For each of 16 crystals of space group P4/mmm, the volume per atom, effective electron mass and formation energy were calculated with r2SCAN+rVV10 using VASP 6.6.1 and are given in the table below.

```
crystal    volume per atom (Å³)  electron mass (mₑ)  formation energy (eV/atom)
ScInN2                     12.0                0.14                      -1.105
SrMgTe2                    32.4                0.22                      -1.373
NaSn2BiO6                  13.0                0.48                      -1.736
SrMgS2                     23.1                0.22                      -1.923
NaScSn2O6                  12.5                0.35                      -2.141
NaYSn2O6                   12.7                0.26                      -2.365
YMgNO                      12.6                0.30                      -2.411
NaLaSn2O6                  13.1                0.25                      -2.458
LuMgNO                     11.8                0.23                      -2.486
SrMgO2                     13.9                0.30                      -2.665
Ba2TiPbO6                  14.1                0.30                      -2.757
Ba2TiSnO6                  13.3                0.39                      -3.062
SrZr2PbO6                  14.2                0.82                      -3.209
SrCaZr2O6                  14.0                0.51                      -3.577
Ba2ZrTiO6                  13.8                0.66                      -3.618
BaSrZr2O6                  14.5                0.51                      -3.687
```

The extremes of effective electron mass are 0.82 mₑ for SrZr2PbO6 and 0.14 mₑ for ScInN2. The effective electron mass and the formation energy tend to move in opposite directions. Where the effective electron mass is larger, the formation energy is mostly lower. The tendency does not hold for NaSn2BiO6 and LuMgNO. Although NaSn2BiO6 has the larger effective electron mass, 0.48 mₑ against 0.23 mₑ, its formation energy of -1.736 eV/atom is higher than the -2.486 eV/atom of LuMgNO. Another deviation occurs between NaScSn2O6 and NaLaSn2O6. The effective electron mass is larger for NaScSn2O6 (0.35 mₑ) than for NaLaSn2O6 (0.25 mₑ), whereas the formation energy is higher for NaScSn2O6 (-2.141 eV/atom) than for NaLaSn2O6 (-2.458 eV/atom). The 4 crystals that contain zirconium have a mean effective electron mass of 0.62 mₑ. The others average 0.29 mₑ. The series NaScSn2O6 0.35 mₑ, NaYSn2O6 0.26 mₑ, NaLaSn2O6 0.25 mₑ replaces one element by the next one down its group. The effective electron mass decreases at every step.

These calculations do not show whether all of these crystals can be made. Some exist only on paper.